Films with (110) faces and their work function and density of states near the Fermi level

The table below lists the work function and density of states near the Fermi level of 7 films with (110) faces, all calculated at the rev-vdW-DF2 level with VASP. Before these calculations, the structures were relaxed using r2SCAN.

| crystal | crystal structure | film | work function (eV) | DOS within 0.2 eV of the Fermi level (states/eV per atom) |
|---|---|---|---|---|
| PdPt(110) | P4/mmm | 9.7 Å | 5.63 | 1.81 |
| Nb2Mo3(110) | I4/mmm | 4.5 Å | 4.55 | 1.27 |
| ZrAg(110) | P4/nmm | 4.9 Å | 4.24 | 1.16 |
| Ti2CuRu(110) | P4/mmm | 4.3 Å | 4.40 | 1.08 |
| LaSe(110) | rock salt | 10.6 Å | 2.84 | 0.90 |
| TiTaRu2(110) | P4/mmm | 4.3 Å | 4.59 | 0.83 |
| NbAlRu2(110) | Heusler | 8.7 Å | 4.71 | 0.59 |

The work function ranges from 2.84 eV for LaSe(110) to 5.63 eV for PdPt(110). As far as these crystals are concerned, the density of states near the Fermi level and the work function seem to vary independently.